# The distance to the site's neighbours and change in volume per atom of lead-doped crystals that contain tellurium

This table brings together 13 lead-doped crystals that contain tellurium and reports their distance to the site's neighbours and change in volume per atom, which we compute with rVV10 in the unnamed plane-wave code.

```
crystal      crystal structure                      defect  mean distance to neighbours (Å)  change in volume (%)
SiBi4Te7                 P-3m1  Pb-doped, cell of 48 atoms                            3.273                  -0.2
GeBi4Te7                 P-3m1  Pb-doped, cell of 36 atoms                            3.272                  -0.2
GeBiTe3                  P-31m  Pb-doped, cell of 30 atoms                            3.268                  -0.6
SnSb4Te7                 P-3m1  Pb-doped, cell of 36 atoms                            3.265                   0.2
GeSb4Te6S                P-3m1  Pb-doped, cell of 36 atoms                            3.243                   0.1
Bi3SbTe5Se                  Cm  Pb-doped, cell of 40 atoms                            3.235                   0.2
In3Te4                    R-3m  Pb-doped, cell of 28 atoms                            3.205                   1.0
Sb2Te2Se                  R-3m  Pb-doped, cell of 35 atoms                            3.164                   0.3
GeSb2Te4                   R3m  Pb-doped, cell of 28 atoms                            3.098                   1.9
Sb2TeSe2                   R3m  Pb-doped, cell of 35 atoms                            3.093                   0.5
MoTe2                 P6_3/mmc  Pb-doped, cell of 24 atoms                            3.068                   4.5
GeSb2Te2Se2                R3m  Pb-doped, cell of 28 atoms                            3.059                  -0.1
Ga3InTeS3                 P3m1  Pb-doped, cell of 32 atoms                            2.982                   2.6
```

- The distance to the site's neighbours and the change in volume per atom mostly move in opposite directions in this table.
- Pb-doped In3Te4 and Pb-doped GeSb2Te2Se2 run against this trend: Pb-doped In3Te4 has the larger distance to the site's neighbours (3.205 Å against 3.059 Å), yet its change in volume per atom is larger, 1.0 % against -0.1 %.
- The 4 crystals that contain bismuth have a mean distance to the site's neighbours of 3.262 Å, the others one of 3.131 Å.